Take 10 crystals of space group Cm. Their band gap, effective hole mass and effective electron mass, as listed below, were obtained from PBEsol calculations in GPAW. The mean atomic mass is not a calculated result. It follows directly from the formula.

```
crystal      band gap (eV)  mean atomic mass (u)  hole mass (mₑ)  electron mass (mₑ)
Cd7HgTe8              0.48                 125.5             0.1                0.04
Cs4Si2AsP3            1.16                  75.6             0.7                0.56
Zn6Te5Se              1.10                  92.4             0.2                0.09
HfGeSn2P4             0.35                  76.6             0.6                0.65
MgTi2ZnO6             3.14                  28.1             1.4                1.50
Tl3AsSeS2             0.71                 118.7             0.6                0.27
Sc2Al2GaSb5           0.71                  82.2             0.4                0.72
AlIn3P4               1.07                  61.9             0.2                0.09
SiGeSn2N4             0.62                  49.3             0.6                0.29
TaInBiSbO8            2.08                  62.9             2.4                1.27
```

The effective hole mass and the effective electron mass tend to move together. A larger effective hole mass usually comes with a larger effective electron mass. There can be exceptions. Cs4Si2AsP3 and Sc2Al2GaSb5 break the pattern. The effective hole mass of Cs4Si2AsP3 is larger: 0.7 mₑ against 0.4 mₑ. But its effective electron mass is smaller: 0.56 mₑ against 0.72 mₑ. TaInBiSbO8 has the largest effective hole mass here, 2.4 mₑ. Cd7HgTe8 has the smallest, 0.1 mₑ.

Keep in mind that PBEsol tends to give band gaps below the measured values.